We calculate the volume per atom, minimum direct gap and density of 9 crystals that contain gallium with optB88-vdW, running SIESTA 5.4.2, and collect the results in this table. The formula alone fixes the mean atomic mass, so this column is not a calculated result.

| crystal | structure | volume per atom (Å³) | minimum direct gap (eV) | density (g/cm³) | mean atomic mass (u) |
|---|---|---|---|---|---|
| GaBP2 | P-4m2 | 16.29 | 0.92 | 3.6 | 35.62 |
| ZnGaS2Cl | P2/m | 20.99 | 0.95 | 3.7 | 46.93 |
| AlGa3AsP3 | Cm | 21.97 | 1.25 | 3.8 | 50.50 |
| AlGaIn4P6 | P3m1 | 25.01 | 0.47 | 4.1 | 61.82 |
| GaBPN | P3m1 | 12.23 | 0.48 | 4.3 | 31.38 |
| ScGa2N3 | I-4m2 | 12.82 | 2.27 | 4.9 | 37.74 |
| GaIn3Te2S2 | P3m1 | 30.85 | 0.26 | 4.9 | 91.69 |
| Zn2GaCuTe4 | I-42m | 28.76 | 0.47 | 5.6 | 96.80 |
| GaBiTeSe2 | Cm | 31.34 | 0.66 | 6.0 | 112.85 |

A higher mean atomic mass generally goes with a higher density in this table. The tendency does not hold for ZnGaS2Cl and GaBPN. Although ZnGaS2Cl has a higher mean atomic mass (46.93 u, against 31.38 u for GaBPN), its density of 3.7 g/cm³ is lower than the 4.3 g/cm³ of GaBPN. The atoms of ZnGaS2Cl occupy 20.99 Å³ each, compared with 12.23 Å³ for GaBPN. This larger volume per atom outweighs the heavier atoms and makes ZnGaS2Cl the less dense of the two. The tendency likewise fails for AlGaIn4P6 and ScGa2N3. With 61.82 u, the mean atomic mass of AlGaIn4P6 is higher than the 37.74 u of ScGa2N3, while the density of AlGaIn4P6 is lower, at 4.1 g/cm³ against 4.9 g/cm³. Although its atoms are heavier, AlGaIn4P6 is less dense than ScGa2N3, because each atom takes up more room: 25.01 Å³ against 12.82 Å³. The mean density is 5.5 g/cm³ among the 3 crystals that contain tellurium and 4.1 g/cm³ among the others. At 6.0 g/cm³, the density of GaBiTeSe2 is the highest in the table. GaBP2 sits at the other end with 3.6 g/cm³.